### Calculated band gaps of crystals of space group R3m that contain nitrogen

This table collects 8 crystals of space group R3m that contain nitrogen together with their band gaps. The values come from calculations with PBE, run in GPAW. The crystal structures themselves come from an earlier relaxation with rev-vdW-DF2, a separate method. The mean atomic mass only depends on which atoms are in the formula, so it is not part of the calculated results.

```
crystal,band gap (eV),mean atomic mass (u)
BN,4.1,12.4
AgBiNCl,0.7,91.6
CuBiNCl,0.3,80.5
AuBiNCl,0.2,113.9
CaRuN2,0.0,42.3
RuPbN2,0.0,84.1
BaRuN2,0.0,66.6
RuSnN2,0.0,61.9
```

If you compare the mean atomic mass with the band gap, no clear pattern shows up in this table. For CuBiNCl 0.3 eV, AgBiNCl 0.7 eV, AuBiNCl 0.2 eV, where one element moves down its group and the rest stays the same, the band gap does not follow a single direction.